Crystals that contain platinum: mean nearest-neighbour distance, Fermi velocity and density

I ran 10 crystals that contain platinum through GPAW 26.7.0 at the MS2 level. The table gives their mean nearest-neighbour distance, Fermi velocity and density.

| crystal | structure | mean nearest-neighbour distance (Å) | mean Fermi velocity (×10⁵ m/s) | density (g/cm³) |
|---|---|---|---|---|
| Al2Pt | P4/mmm | 2.572 | 8.0 | 7.896 |
| PtRu | CsCl type | 2.660 | 4.3 | 16.980 |
| PdPt | P4/mmm | 2.746 | 3.6 | 17.001 |
| AgPt | WC type | 2.762 | 8.8 | 16.081 |
| Li2GaPt | F-43m | 2.599 | 8.8 | 8.563 |
| CuPt | R-3m | 2.635 | 7.4 | 16.093 |
| CoPt | P4/mmm | 2.654 | 5.0 | 15.816 |
| FePt | P4/mmm | 2.671 | 5.6 | 15.325 |
| Al2Pt | antifluorite | 2.558 | 10.1 | 8.028 |
| Pt3Sn | Cu3Au type | 2.825 | 3.3 | 18.332 |

If you sort by Fermi velocity, the density mostly drops as you go. A higher Fermi velocity tends to mean a lower density. It doesn't hold for every pair. AgPt has a Fermi velocity of 8.8 ×10⁵ m/s and FePt one of 5.6 ×10⁵ m/s. Still, the density of AgPt (16.081 g/cm³) is higher than that of FePt (15.325 g/cm³). CuPt and CoPt are another exception. CuPt has the higher Fermi velocity, 7.4 ×10⁵ m/s against 5.0 ×10⁵ m/s. Still, its density is higher, 16.093 g/cm³ against 15.816 g/cm³. Pt3Sn has the lowest Fermi velocity here, 3.3 ×10⁵ m/s. At the other end is Al2Pt (antifluorite), with 10.1 ×10⁵ m/s.